## Calculated mean nearest-neighbour distance and formation energy of crystals that contain nitrogen

Calculated values (PBE, VASP) of the mean nearest-neighbour distance and formation energy are tabulated for 9 crystals that contain nitrogen.

\begin{tabular}{lrrr}
\hline
crystal & structure & mean nearest-neighbour distance (Å) & formation energy (eV/atom) \\
\hline
HfTi2N3 & P2\_1/m & 2.14 & -1.728 \\
TiWN2 & P-6 & 2.03 & -0.990 \\
Zr2HfSi2GeN8 & Pm & 1.86 & -0.972 \\
ScAl4GaIn2N8 & Cm & 1.95 & -0.849 \\
Zr3Ge3N8 & R3 & 1.91 & -0.604 \\
V4Ga2PN & P-6m2 & 2.28 & -0.527 \\
Si2PbN4 & I-42d & 1.81 & -0.244 \\
B2AsN & Cm & 1.65 & -0.045 \\
HgSnPN & P3m1 & 2.26 & 0.491 \\
\hline
\end{tabular}

Sorting by the mean nearest-neighbour distance gives no clear ordering of the formation energy. The formation energy ranges from −1.728 eV/atom for HfTi2N3 to 0.491 eV/atom for HgSnPN. A clear difference in the formation energy (−0.527 eV/atom against 0.491 eV/atom) is found between V4Ga2PN and HgSnPN, despite almost equal mean nearest-neighbour distances (2.28 Å against 2.26 Å).